Crystals of four elements and their computed density of states near the Fermi level and density

For 10 crystals of four elements I ran r2SCAN+rVV10 calculations in the unnamed plane-wave code. The table shows the resulting density of states near the Fermi level and density.

| crystal | structure | DOS within 0.2 eV of the Fermi level (states/eV per atom) | density (g/cm³) |
|---|---|---|---|
| Ca2TaBiO6 | P4/mmm | 0.103 | 6.399 |
| GaNiPdAs | Pmn2_1 | 0.294 | 8.734 |
| Sr2NbSnO6 | P4/mmm | 0.347 | 6.049 |
| Nb4CrCN4 | R3m | 0.360 | 7.788 |
| HfNbPb2O6 | P4/mmm | 0.377 | 9.518 |
| TaSnPbC | R3m | 0.450 | 9.642 |
| Al3CoNiCu | Amm2 | 0.463 | 5.937 |
| V2TeSe2S | P3m1 | 0.545 | 5.473 |
| ZrCoSi2Ge2 | C2 | 0.586 | 6.419 |
| InNi4Sn2Sb | I4/mmm | 0.615 | 8.416 |

The density of states near the Fermi level tells you little about the density in this table. I don't see a consistent pattern.